We calculated mean nearest-neighbour distance and density for 8 crystals of space group P3m1 with HSE06, running the unnamed code. The values follow. The mean atomic masses are fixed by the formulas and were not calculated.

| crystal | mean nearest-neighbour distance (Å) | mean atomic mass (u) | density (g/cm³) |
|---|---|---|---|
| MgHgTe2 | 2.814 | 120 | 5.76 |
| AlIn3Sb3N | 2.530 | 94 | 5.50 |
| AlIn3As3N | 2.402 | 76 | 5.38 |
| Al2InSb2P | 2.596 | 74 | 4.39 |
| AlIn3P3N | 2.343 | 60 | 4.59 |
| Rb2KTa3O9 | 2.107 | 60 | 7.61 |
| ScAgS2 | 2.518 | 54 | 4.29 |
| MgCdS2 | 2.479 | 50 | 3.46 |

A higher mean atomic mass tends to go with a higher density, though not without exceptions. AlIn3As3N and Rb2KTa3O9 go against this tendency. The mean atomic mass of AlIn3As3N is 76 u and that of Rb2KTa3O9 is 60 u, but the density of AlIn3As3N, 5.38 g/cm³, is lower than that of Rb2KTa3O9, 7.61 g/cm³. Although the atoms of AlIn3As3N are heavier than those of Rb2KTa3O9, AlIn3As3N is less dense. The reason is the volume per atom, 23.5 Å³ for AlIn3As3N against 13.0 Å³ for Rb2KTa3O9. In the series AlIn3P3N 4.59 g/cm³, AlIn3As3N 5.38 g/cm³, AlIn3Sb3N 5.50 g/cm³, one element moves down its group and the density rises each time.

Whether every crystal here can actually be made is not shown by calculations of this kind. Some exist only on paper.